# Calculated values of gap between filled and empty levels and maximum atomic spin moment for point defects in crystals that contain cadmium

I ran HSE06 calculations in VASP for 9 point defects in crystals that contain cadmium, and the table gives the gap between filled and empty levels and maximum atomic spin moment that came out of them. Before these calculations, I relaxed the crystal structures with PBEsol.

| crystal | crystal structure | defect | gap between filled and empty levels (eV) | max. spin moment of an atom (μB) |
|---|---|---|---|---|
| CdO | rock salt | 25% Cr | 0.0 | 3.77 |
| CdTe | zinc blende | V-doped, cell of 32 atoms | 0.0 | 2.13 |
| MgZnCdO3 | Cm | Ni-doped, cell of 36 atoms | 1.6 | 1.72 |
| AlInCdO4 | Cm | In vacancy, −1.6% biaxial strain in the (11-20) plane, cell of 27 atoms | 0.2 | 0.49 |
| Mg2ZnCdO4 | P3m1 | Zn vacancy, cell of 31 atoms | 0.2 | 0.46 |
| Mg3CdS4 | R3m | In-doped, −1.5% biaxial strain in the (111) plane, cell of 32 atoms | 0.2 | 0.30 |
| CdHgTeS | R3m | Bi-doped, cell of 28 atoms | 0.0 | 0.21 |
| ScAlCdO4 | R3m | Cd-on-Sc antisite, cell of 28 atoms | 0.2 | 0.17 |
| ZnCdHgSe3 | Imm2 | Hg vacancy, cell of 29 atoms | 0.0 | 0.14 |

As far as this table goes, the maximum atomic spin moment does not follow the gap between filled and empty levels in any recognisable way. Of all the crystals here, CdO with 25% Cr has the largest maximum atomic spin moment (3.77 μB), while the Hg vacancy in ZnCdHgSe3 has the smallest (0.14 μB).